Computed values of minimum direct gaps for crystals of three elements

The following table gives 9 crystals of three elements together with their minimum direct gaps, as obtained from LDA calculations run in VASP. The structures themselves come from an earlier relaxation with PBE+D3(BJ), not from the method used for the properties. Do not mistake the mean atomic mass for a computed property, because it comes straight from the formula of each crystal.

```
crystal,structure,mean atomic mass (u),minimum direct gap (eV)
MgAl2H8,P-3m1,8,4.6
MgSnO2,Imma,44,1.8
Cu2WS4,P-42m,63,1.6
WMoS4,P-6m2,68,1.6
MoSeS,P6_3mc,69,1.6
InAuCl4,C2/m,76,0.8
GaInSe2,R3m,86,0.2
WMoSe4,Pmmn,99,1.0
CuTe2Br,P2_1/c,100,0.7
```

MgAl2H8 stands out with the largest minimum direct gap in the table (4.6 eV), while the smallest minimum direct gap belongs to GaInSe2 (0.2 eV). A higher mean atomic mass and a smaller minimum direct gap tend to go together in these crystals, even if not every crystal fits the pattern. Look at WMoSe4 and InAuCl4 to see that the rule is not strict: WMoSe4 has a higher mean atomic mass (99 u against 76 u), but a larger minimum direct gap (1.0 eV against 0.8 eV).